We calculated the minimum direct gaps of 12 crystals of three elements. The method was PW91. The program was Quantum ESPRESSO 7.5. The results are collected in the table below. The structures used here were not relaxed with the same method. They were relaxed beforehand with PBEsol. The column with the mean atomic mass needs no calculation. You can get it from the formula alone.

```
crystal           minimum direct gap (eV)  mean atomic mass (u)
AlBN2 (Pmc2_1)                       4.62                    16
LiAgCl2 (R-3m)                       3.25                    46
ZnGa2O4 (spinel)                     2.78                    38
MgZn3S4 (P3m1)                       2.32                    44
Al2AsP (R3m)                         2.15                    40
Li2CuBr3 (P-3m1)                     2.15                    53
Li2CuI3 (P-3m1)                      1.87                    76
AlInP2 (R3m)                         1.61                    51
Cs2SnBr6 (Fm-3m)                     1.31                    96
Zn3PbS4 (P3m1)                       1.30                    66
Zn3HgS4 (P3m1)                       0.87                    66
Cd3SeS2 (Cm)                         0.87                    80
```

- The table contains 4 crystals that contain sulfur. For these, the mean minimum direct gap comes to 1.34 eV. For all others it comes to 2.47 eV.
- A pattern appears when we sort by mean atomic mass. As the mean atomic mass becomes higher, the minimum direct gap mostly becomes smaller. Some crystals may break the pattern.
- Take Cs2SnBr6 and Zn3HgS4 as a counterexample. Their mean atomic mass values are 96 u and 66 u. Their minimum direct gap values are 1.31 eV and 0.87 eV. So Cs2SnBr6 has the higher mean atomic mass, but its minimum direct gap is larger.
- Here is one more case that does not follow the tendency. It concerns LiAgCl2 and Al2AsP. LiAgCl2 has a higher mean atomic mass than Al2AsP (46 u and 40 u). But LiAgCl2 has a larger minimum direct gap (3.25 eV and 2.15 eV).